## Table: minimum direct gaps for crystals of space group Cm

This page gives calculated minimum direct gaps for 6 crystals of space group Cm. The calculations were done in GPAW 26.7.0 with local orbitals at the LDA level. We relaxed the structures with r2SCAN first and then ran the calculations on them. The mean atomic mass is simply derived from the formula, so it does not depend on the calculations.

```json
[
  {"crystal": "BeCd5SeS5", "minimum direct gap (eV)": 0.97, "mean atomic mass (u)": 68},
  {"crystal": "MgZnO2", "minimum direct gap (eV)": 2.01, "mean atomic mass (u)": 30},
  {"crystal": "ZrTi2GeO8", "minimum direct gap (eV)": 2.75, "mean atomic mass (u)": 32},
  {"crystal": "MgZnTe2", "minimum direct gap (eV)": 1.52, "mean atomic mass (u)": 86},
  {"crystal": "MgZnS2", "minimum direct gap (eV)": 2.53, "mean atomic mass (u)": 38},
  {"crystal": "MgZnSe2", "minimum direct gap (eV)": 1.70, "mean atomic mass (u)": 62}
]
```

The minimum direct gap ranges from 0.97 eV for BeCd5SeS5 up to 2.75 eV for ZrTi2GeO8. On the whole, the mean atomic mass and the minimum direct gap move in opposite directions: a higher mean atomic mass tends to come with a smaller minimum direct gap. ZrTi2GeO8 and MgZnO2 go the other way. Although the mean atomic mass of ZrTi2GeO8 (32 u) is higher than that of MgZnO2 (30 u), the minimum direct gap of ZrTi2GeO8 (2.75 eV) is larger than that of MgZnO2 (2.01 eV). Down the group, the minimum direct gap moves back and forth rather than steadily: MgZnO2 2.01 eV, MgZnS2 2.53 eV, MgZnSe2 1.70 eV, MgZnTe2 1.52 eV.